Calculated outward shift of the neighbours and defect formation energy are given for 18 point defects in crystals that contain molybdenum. The calculations used PBEsol and were run in Quantum ESPRESSO 7.5.

```
crystal,crystal structure,defect,mean outward shift of neighbours (Å),defect formation energy (eV)
WMoSi4,C2/m,"Mo vacancy, cell of 35 atoms",-0.044,3.9
ZrHfMo2Si2,Pmc2_1,"Hf vacancy, cell of 23 atoms",-0.057,4.2
HfMo2,cubic Laves,"Hf vacancy, cell of 23 atoms",-0.008,5.3
V2RuMo,Heusler,"Mo-on-Ru antisite, cell of 32 atoms",0.003,0.4
MoSiGe,I4mm,"Ge-on-Si antisite, cell of 27 atoms",0.019,0.5
TaNbMo2,I4/mmm,"Mo-on-Ta antisite, −3% biaxial strain in the (001) plane, cell of 32 atoms",-0.023,0.1
TaWMoP3,Amm2,"W-on-Ta antisite, cell of 30 atoms",-0.023,1.0
MoP,WC type,"P-on-Mo antisite, +2.4% biaxial strain in the (0001) plane, cell of 36 atoms",0.027,2.1
YNbMo4,F-43m,"Mo vacancy, cell of 23 atoms",-0.063,3.1
Nb2Mo2CN3,P3m1,"C-on-N antisite (site 2 of 3), cell of 32 atoms",-0.001,1.5
RuMo,WC type,"Mo vacancy, +1.6% biaxial strain in the (0001) plane, cell of 35 atoms",-0.029,2.8
PtMoO4,Cmmm,"Mo-on-Pt antisite, cell of 24 atoms",-0.069,-3.5
MoB2,P6/mmm,"Mo vacancy, cell of 23 atoms",-0.044,0.4
AlMo3,Pm-3n,"Al-on-Mo antisite, cell of 32 atoms",0.002,1.9
TaMoN2,P-6m2,"Mo-on-Ta antisite, cell of 36 atoms",0.010,1.2
WMoN2,P6_3/mmc,"W vacancy, cell of 31 atoms",-0.005,-0.6
ZrMo2,cubic Laves,"Mo-on-Zr antisite, cell of 24 atoms",-0.021,1.3
Ti2NiMo,Heusler,"Ti-on-Ni antisite, cell of 32 atoms",0.062,1.2
```

Sorting the crystals by defect formation energy gives no systematic ordering of the outward shift of the neighbours. In this table the defect formation energy is highest for the Hf vacancy in HfMo2 and lowest for the Mo-on-Pt antisite in PtMoO4, with values of 5.3 eV and -3.5 eV. Energies are for neutral defects, with the pure elements as the source and sink of exchanged atoms.